Each row of the table is one of 6 sheets that contain sulfur, and the columns give the ionisation energy, electron affinity and band gap. These numbers were not measured but calculated, with MS2 in VASP. The atomic positions and cell shapes come from an earlier relaxation with PBE+D3(BJ).

| crystal | form | ionisation energy (eV) | electron affinity (eV) | band gap (eV) |
|---|---|---|---|---|
| MoSeS | 2 layers | 4.780 | 3.7 | 1.03 |
| WS2 | 3 layers | 5.288 | 4.0 | 1.26 |
| WMoSe2S2 | single layer | 5.575 | 4.0 | 1.61 |
| MoS2 | parallel, S over S | 5.880 | 4.3 | 1.62 |
| PtSnS4 | 2 layers | 6.274 | 4.9 | 1.35 |
| ZrS2 | 5 layers | 6.476 | 5.4 | 1.06 |

There is a tendency in the table: where the electron affinity is larger, the ionisation energy is usually higher as well. It is a tendency, not a strict law, so some crystals may not follow it. On average, the ionisation energy is 5.412 eV for the 3 crystals that contain molybdenum and 6.013 eV for all the others. Of all the crystals in the table, ZrS2 has the highest ionisation energy, at 6.476 eV, and MoSeS has the lowest ionisation energy, at 4.780 eV.